Volume per atom and density for crystals that contain selenium

We calculated the volume per atom and density of 12 crystals that contain selenium. The method was PBE, and the program was VASP 6.6.1. The results are in the table. The mean atomic mass was not a result of the calculations. It followed from the formula.

| crystal | volume per atom (Å³) | density (g/cm³) | mean atomic mass (u) |
|---|---|---|---|
| ZrPdSe4 (P6/mmm) | 20.15 | 7.05 | 85.59 |
| LaPSe4 (F-43m) | 22.34 | 6.02 | 80.96 |
| Be3CdSe4 (I4mm) | 23.22 | 4.07 | 56.92 |
| GaAsSe3 (P6_3/mmc) | 23.33 | 5.43 | 76.31 |
| Ga2Se (P6_3/mmc) | 22.15 | 5.46 | 72.81 |
| Na4SeS (P4/mmm) | 25.22 | 2.23 | 33.83 |
| CdCo2Se3 (P6/mmm) | 31.29 | 4.13 | 77.86 |
| Zn2CdSe3 (P6_3mc) | 25.69 | 5.17 | 80.01 |
| Sn2Te3Se (P-6m2) | 28.98 | 6.68 | 116.53 |
| Ta3Se (R-3c) | 19.49 | 13.25 | 155.46 |
| HfSeS4 (P4/mmm) | 27.82 | 3.84 | 64.28 |
| GaSe3 (Im-3m) | 22.08 | 5.76 | 76.66 |

The highest density belonged to Ta3Se. It came to 13.25 g/cm³. The lowest belonged to Na4SeS, at 2.23 g/cm³. We saw a tendency in the table. Where the mean atomic mass was higher, the density was mostly higher too. Compare CdCo2Se3 with Ga2Se. The mean atomic mass of CdCo2Se3 was 77.86 u, that of Ga2Se was 72.81 u. The density came to 4.13 g/cm³ and 5.46 g/cm³. So the density of CdCo2Se3 was lower, against the tendency. CdCo2Se3 was less dense than Ga2Se. This held even though its atoms were heavier. They occupied more space: 31.29 Å³ per atom compared with 22.15 Å³. With density equal to mean atomic mass over volume per atom, that was enough. Another case went against the trend. We compared Zn2CdSe3 with GaSe3. The mean atomic mass was higher for Zn2CdSe3 (80.01 u against 76.66 u). The density of Zn2CdSe3 was lower than that of GaSe3, though (5.17 g/cm³ against 5.76 g/cm³). More room per atom made Zn2CdSe3 the less dense crystal. Its volume per atom was 25.69 Å³, against 22.08 Å³ for GaSe3. The heavier atoms of Zn2CdSe3 did not outweigh this. Density is mean atomic mass over volume per atom.